**Computed band gap and ionisation energy of films that contain indium**

The following band gap and ionisation energy values were obtained from VASP calculations with rev-vdW-DF2. The set comprised 8 films that contain indium. The structures were not relaxed in these runs. They had been relaxed earlier with PBE.

\begin{tabular}{lrrrr}
\hline
crystal & crystal structure & film & band gap (eV) & ionisation energy (eV) \\
\hline
InN(10-10) & wurtzite & 12.4 Å & 0.189 & 5.40 \\
AlIn2AsP2(11-20) & P3m1 & 4.2 Å & 1.830 & 5.65 \\
LiInTe2(110) & I-42d & 6.9 Å & 1.563 & 5.62 \\
In2O3(0001) & R-3c & 4.9 Å & 1.090 & 5.87 \\
In2CS(11-20) & R3m & 7.7 Å & 0.507 & 5.14 \\
InAs(11-20) & wurtzite & 8.7 Å & 0.892 & 5.25 \\
Sc2InN3(001) & Immm & 19.4 Å & 0.463 & 4.03 \\
In2SbAs(100) & Pmn2\_1 & 6.8 Å & 0.400 & 4.91 \\
\hline
\end{tabular}

In most cases, the crystals with the larger band gap also showed the higher ionisation energy. In2CS(11-20) and InN(10-10) went against this trend. In2CS(11-20) had the larger band gap of the two (0.507 eV against 0.189 eV), yet its ionisation energy was lower: 5.14 eV against 5.40 eV. Of all entries, In2O3(0001) had the highest ionisation energy (5.87 eV) and Sc2InN3(001) the lowest (4.03 eV).